Here we look at 15 films that contain zinc. Their surface energy, ionisation energy, electron affinity and minimum direct gap were calculated with PBE in GPAW 26.7.0 and are given in the table.

| crystal | crystal structure | film | surface energy (J/m²) | ionisation energy (eV) | electron affinity (eV) | minimum direct gap (eV) |
|---|---|---|---|---|---|---|
| K4ZnP2(11-20) | R-3m | 14.2 Å | 0.30 | 2.8 | 2.310 | 0.457 |
| ZnBi(010) | Pbca | 8.1 Å | 0.12 | 4.3 | 4.064 | 0.557 |
| MgZnO2(11-20) | R-3m | 6.1 Å | 1.64 | 4.9 | 3.887 | 1.043 |
| Mg2ZnCdO4(110) | P4mm | 4.4 Å | 0.64 | 5.1 | 3.727 | 1.772 |
| ZnS2(001) | Pa-3 | 6.0 Å | 0.13 | 5.2 | 3.773 | 2.014 |
| HgZnTe2(11-20) | P3m1 | 4.5 Å | 0.09 | 5.5 | 3.446 | 2.027 |
| ZnSiN2(100) | Pna2_1 | 7.9 Å | 1.80 | 5.6 | 3.553 | 2.009 |
| Zn2CdSe3(010) | Imm2 | 18.7 Å | 0.31 | 5.7 | 4.504 | 1.188 |
| ZnCdSe2(11-20) | R3m | 4.2 Å | 0.20 | 5.8 | 3.729 | 2.090 |
| ZnCdHg2S4(010) | Cm | 8.2 Å | 0.24 | 5.9 | 4.597 | 1.254 |
| Zn4CdSe4S(100) | Imm2 | 4.1 Å | 0.25 | 5.9 | 3.558 | 2.314 |
| ZnHgS2(11-20) | P3m1 | 4.0 Å | 0.15 | 6.1 | 3.943 | 2.172 |
| Zn3Be3Se2S4(010) | Cm | 5.6 Å | 0.45 | 6.2 | 3.888 | 2.349 |
| ZnSnO3(0001) | R-3 | 19.1 Å | 0.33 | 6.9 | 5.279 | 1.621 |
| MgZnF4(010) | Cmmm | 13.5 Å | 0.50 | 8.1 | 4.181 | 3.942 |

Crystals with a larger minimum direct gap mostly have a higher ionisation energy as well. The tendency does not hold everywhere. Compare ZnCdSe2(11-20) and ZnSnO3(0001): the minimum direct gap is 2.090 eV for ZnCdSe2(11-20) and 1.621 eV for ZnSnO3(0001), while the ionisation energy is 5.8 eV for ZnCdSe2(11-20) and 6.9 eV for ZnSnO3(0001), so the ionisation energy of ZnCdSe2(11-20) is lower.